For 15 crystals that contain tin, the minimum direct gaps were calculated with r2SCAN using VASP 6.6.1 and are given below. Structural relaxation was done separately, with r2SCAN+D3(BJ), before these calculations. Only the chemical formula is needed for the mean atomic mass, so it is not a result of the calculations.

| crystal | structure | minimum direct gap (eV) | mean atomic mass (u) |
|---|---|---|---|
| GeSn2Se6 | C2/m | 0.590 | 87.10 |
| SnPbAs2 | R3m | 0.680 | 118.94 |
| SnSe2 | R-3m | 0.820 | 92.22 |
| SnPbI6 | R3 | 1.044 | 135.91 |
| SnAsBr | P3m1 | 1.127 | 91.18 |
| Sn3Se4S2 | C2/m | 1.132 | 81.79 |
| Sn2Se3S | P3m1 | 1.256 | 84.40 |
| SnSeS | P2_1/m | 1.294 | 76.58 |
| SnPBr | P3m1 | 1.363 | 76.53 |
| SnS2 | P6_3mc | 1.885 | 60.94 |
| SnO | Cmce | 2.080 | 67.35 |
| SnS2 | I-42d | 2.238 | 60.94 |
| MgSnO2 | P4mm | 2.494 | 43.75 |
| SnO2 | CdI2 type | 2.555 | 50.24 |
| SnH9C3I | P2_1/m | 4.444 | 20.77 |

Among these crystals, the minimum direct gap is largest for SnH9C3I, at 4.444 eV, and smallest for GeSn2Se6, at 0.590 eV. The minimum direct gap and the mean atomic mass tend to run in opposite directions: a larger minimum direct gap usually comes with a lower mean atomic mass. SnPbI6 and GeSn2Se6 run against this tendency. The minimum direct gap is 1.044 eV for SnPbI6 and 0.590 eV for GeSn2Se6, but the mean atomic mass of SnPbI6, 135.91 u, is higher than that of GeSn2Se6, 87.10 u. The mean minimum direct gap is 1.018 eV for the 5 crystals that contain selenium and 1.991 eV for all others.